Calculated work function and maximum atomic spin moment of films that contain nickel

The work function and maximum atomic spin moment given here for 8 films that contain nickel are calculated values (PBEsol, VASP).

| crystal | crystal structure | film | work function (eV) | max. spin moment of an atom (μB) |
|---|---|---|---|---|
| MnNiSb(110) | half-Heusler | 8.2 Å | 4.42 | 3.78 |
| MnNi(110) | CsCl type | 10.1 Å | 4.72 | 3.69 |
| FeNi3(311) | Cu3Au type | 6.3 Å | 4.68 | 3.01 |
| FeNi(10-11) | R-3m | 6.4 Å | 4.74 | 2.77 |
| CoNi(11-20) | WC type | 7.3 Å | 4.53 | 1.91 |
| NiPt2(0001) | CdI2 type | 6.5 Å | 5.51 | 0.99 |
| NiPt(110) | P4/mmm | 7.6 Å | 5.39 | 0.72 |
| NiAu2(110) | – | 9 Å, Ni at the surface | 4.79 | 0.54 |

- Among the listed crystals, the work function is largest for NiPt2(0001) (5.51 eV) and smallest for MnNiSb(110) (4.42 eV).
- Crystals with a larger work function tend to have a smaller maximum atomic spin moment, although not without exception.
- Although the work function of MnNi(110) (4.72 eV) is larger than that of CoNi(11-20) (4.53 eV), the maximum atomic spin moment of MnNi(110) (3.69 μB) is larger than that of CoNi(11-20) (1.91 μB).